Calculated band gap, effective hole mass and density for crystals that contain sulfur

For 6 crystals that contain sulfur we calculated the band gap, effective hole mass and density with revPBE in VASP, and the table collects those values.

```
crystal            band gap (eV)  hole mass (mₑ)  density (g/cm³)
Zn5PbS6 (P3m1)             0.847           0.566             4.41
GePb2SeS2 (P3m1)           0.668           0.218             6.54
Zn5SnS6 (P3m1)             0.586           0.574             3.91
MgPb2SeS2 (P3m1)           0.709           0.244             6.33
Mg2PbSe2S (P-3m1)          1.187           0.363             5.30
Zn5HgS6 (P3m1)             0.927           0.533             4.57
```

The ranking by effective hole mass is the exact reverse of the ranking by density. The density spans from 3.91 g/cm³ for Zn5SnS6 up to 6.54 g/cm³ for GePb2SeS2. For the density, the 3 crystals that contain selenium give a mean of 6.06 g/cm³, and all the others a mean of 4.30 g/cm³.

Measured volumes are usually slightly smaller than those from revPBE, and measured densities slightly higher.